### Computed density of states near the Fermi level and Fermi velocity of selected crystals of two elements

For 8 crystals of two elements, the density of states near the Fermi level and Fermi velocity given here were calculated with OFR2, using VASP 6.6.1. The structural parameters on which these values rest were obtained in an earlier relaxation with r2SCAN. Unlike the other columns, the mean atomic mass is obtained from the formula alone and not from the calculations.

```
crystal  structure  DOS within 0.2 eV of the Fermi level (states/eV per atom)  mean Fermi velocity (×10⁵ m/s)  mean atomic mass (u)
AuPd          R-3m                                                       0.68                            4.87                151.69
Hf2Mo       I4/mmm                                                       1.36                            3.37                150.98
AgPd          R-3m                                                       0.48                            6.50                107.15
CuPd          R-3m                                                       0.48                            6.10                 84.98
BaSi2    CdI2 type                                                       0.30                            5.41                 64.50
BaSi2       P6/mmm                                                       0.62                            5.58                 64.50
Ti2Mo       I4/mmm                                                       1.62                            2.61                 63.89
VCu3        P4/mmm                                                       0.74                            3.68                 60.40
```

Of all entries, the density of states near the Fermi level is highest for Ti2Mo and lowest for BaSi2 (CdI2 type), the values being 1.62 states/eV per atom and 0.30 states/eV per atom respectively. The density of states near the Fermi level and the Fermi velocity tend to move in opposite directions: where the density of states near the Fermi level is higher, the Fermi velocity is mostly lower. The tendency does not hold for AgPd and BaSi2 (CdI2 type). With a density of states near the Fermi level of 0.48 states/eV per atom, AgPd exceeds BaSi2 (CdI2 type) (0.30 states/eV per atom) in this respect, but its Fermi velocity of 6.50 ×10⁵ m/s is higher than that of BaSi2 (CdI2 type), which is 5.41 ×10⁵ m/s.